Calculations with PBE+U in VASP yield the volume per atom and band gap on the k-point mesh of 10 crystals that contain gold, which the table collects. Gaps under 0.1 eV are given as zero.

| crystal | structure | volume per atom (Å³) | gap on the k-point mesh (eV) |
|---|---|---|---|
| VCdAuF6 | P-31c | 15.00 | 0.71 |
| VAuO2 | Ama2 | 12.99 | 0.85 |
| CaGd2Au7Si4 | Pnnm | 19.41 | 0.00 |
| Eu2CoAu8 | P4/mmm | 22.53 | 0.00 |
| GdAlAu | Pnma | 21.53 | 0.00 |
| Eu2Au5C4 | Fmmm | 16.89 | 0.00 |
| Na4CrAuO5 | Cmcm | 13.68 | 0.98 |
| MnAg4AuO5 | Cmcm | 14.84 | 0.33 |
| NaCo2AuO3 | P2_12_12_1 | 14.14 | 1.84 |
| GdCu8Au2Ru | P6_3/mmc | 14.74 | 0.00 |

On the whole, a larger band gap on the k-point mesh goes with a smaller volume per atom. VCdAuF6 and GdCu8Au2Ru depart from this pattern. The band gap on the k-point mesh is larger for VCdAuF6 (0.71 eV) than for GdCu8Au2Ru (0.00 eV), yet the volume per atom of VCdAuF6, at 15.00 Å³, is larger than the 14.74 Å³ found for GdCu8Au2Ru. Taking the 4 crystals that contain oxygen as a group, their mean band gap on the k-point mesh is 1.00 eV, against 0.12 eV for all others.